## Table of density of states near the Fermi level, formation energy and volume per atom for crystals that contain phosphorus

Below are 15 crystals that contain phosphorus. Their density of states near the Fermi level, formation energy and volume per atom come from calculations with PBEsol in VASP 6.6.1.

| crystal | DOS within 0.2 eV of the Fermi level (states/eV per atom) | formation energy (eV/atom) | volume per atom (Å³) |
|---|---|---|---|
| ScAl2P3 (P-6m2) | 0.197 | -0.7137 | 16.7 |
| Ga2SbP (R-3m) | 0.427 | -0.0371 | 19.7 |
| Co2AsP (P-6m2) | 0.587 | -0.4587 | 12.4 |
| ZrZn4Sb2P2 (P4/mmm) | 0.239 | -0.1677 | 21.1 |
| SrCuP (P6_3/mmc) | 0.119 | -0.8498 | 20.1 |
| SiSnP2 (I-42d) | 0.123 | 0.0137 | 20.7 |
| NbPS (Immm) | 0.598 | -0.9483 | 15.8 |
| PTe3H (R-3) | 0.458 | 0.2925 | 21.5 |
| In3PN2 (P3m1) | 0.124 | 0.0452 | 18.4 |
| LiAg2P (Heusler) | 0.122 | -0.1520 | 15.0 |
| Bi2P2Se3 (R-3m) | 0.270 | 0.0624 | 22.9 |
| CaRu2AsP (I4mm) | 0.294 | -0.8181 | 16.7 |
| WP2 (Cmc2_1) | 0.181 | -0.4789 | 14.5 |
| Cu2SiSnP4 (I-4) | 0.484 | -0.0764 | 19.1 |
| YMg2PC (P4mm) | 0.111 | -0.4695 | 17.8 |

For these crystals, the density of states near the Fermi level does not follow the volume per atom in any clear way.